For 12 crystals of the Cu3Au type we calculated the formation energy and lattice parameter a with revTPSS in VASP 6.6.1, and the table collects those values. The mean atomic mass column is just worked out from the formula of each crystal.

```
crystal,formation energy (eV/atom),a (Å),mean atomic mass (u)
GaRu3,0.12,3.7955,93.2
GaFe3,-0.19,3.6030,59.3
Al3Rh,-0.49,3.8468,46.0
CaPb3,-0.36,4.8907,165.4
MnAu3,-0.03,4.0498,161.5
Zr3Ga,-0.39,4.3103,85.8
MnCu3,0.12,3.6320,61.4
YSn3,-0.61,4.6406,111.3
LaSn3,-0.73,4.7299,123.8
CaSn3,-0.53,4.6901,99.1
Fe3As,-0.07,3.6488,60.6
MnAg3,0.17,4.0364,94.6
```

So lattice parameter a and mean atomic mass tend to rise together, and a larger lattice parameter a generally means a higher mean atomic mass. Against the trend, Al3Rh has a larger lattice parameter a than MnCu3, 3.8468 Å against 3.6320 Å, and a mean atomic mass that is lower, 46.0 u against 61.4 u. Going by the trend, CaSn3 has the larger lattice parameter a, 4.6901 Å against 4.0498 Å for MnAu3, so one would expect the usual ordering in mean atomic mass. It does not hold here either, since 99.1 u for CaSn3 is lower than 161.5 u for MnAu3. So two crystals can match in lattice parameter a and still differ in mean atomic mass: MnAu3 and MnAg3 have 4.0498 Å and 4.0364 Å, but 161.5 u and 94.6 u.